Calculated outward shift of the neighbours and maximum shift of a host atom for indium vacancies

This table covers 13 indium vacancies. Their outward shift of the neighbours and maximum shift of a host atom were calculated in GPAW at the PBE level.

| crystal | crystal structure | defect | mean outward shift of neighbours (Å) | max. shift of a host atom (Å) |
|---|---|---|---|---|
| In2TeC | R3m | In vacancy (3-fold site), −1% biaxial strain in the (0001) plane, cell of 27 atoms | 0.5 | 0.51 |
| In5CuO8 | F-43m | In vacancy (6-fold site), cell of 27 atoms | 0.2 | 0.69 |
| AlGa3In2As6 | C2 | In vacancy (site 2 of 2), cell of 35 atoms | 0.1 | 0.72 |
| Li3In | I4/mmm | In vacancy, cell of 31 atoms | 0.0 | 0.09 |
| Nb2InC | P6_3/mmc | In vacancy, cell of 31 atoms | 0.0 | 0.08 |
| InP | zinc blende | In vacancy, cell of 31 atoms | -0.1 | 0.14 |
| AlIn2As2P | P3m1 | In vacancy (next to 1 As and 3 P), cell of 23 atoms | -0.2 | 0.18 |
| In2AsP | R3m | In vacancy (next to 1 As and 3 P), cell of 27 atoms | -0.2 | 0.34 |
| Al3InAs4 | Amm2 | In vacancy, cell of 31 atoms | -0.3 | 0.43 |
| InAs | zinc blende | In vacancy, cell of 31 atoms | -0.3 | 0.30 |
| AlGa2InAs4 | R3m | In vacancy, cell of 31 atoms | -0.3 | 0.39 |
| Sr2GaIn2Pb | P3m1 | In vacancy (next to 3 Pb), cell of 23 atoms | -0.4 | 0.44 |
| AlGa3In2Sb6 | P3m1 | In vacancy (site 1 of 2), cell of 35 atoms | -0.5 | 0.54 |

Comparing outward shift of the neighbours with maximum shift of a host atom across the table reveals no clear pattern.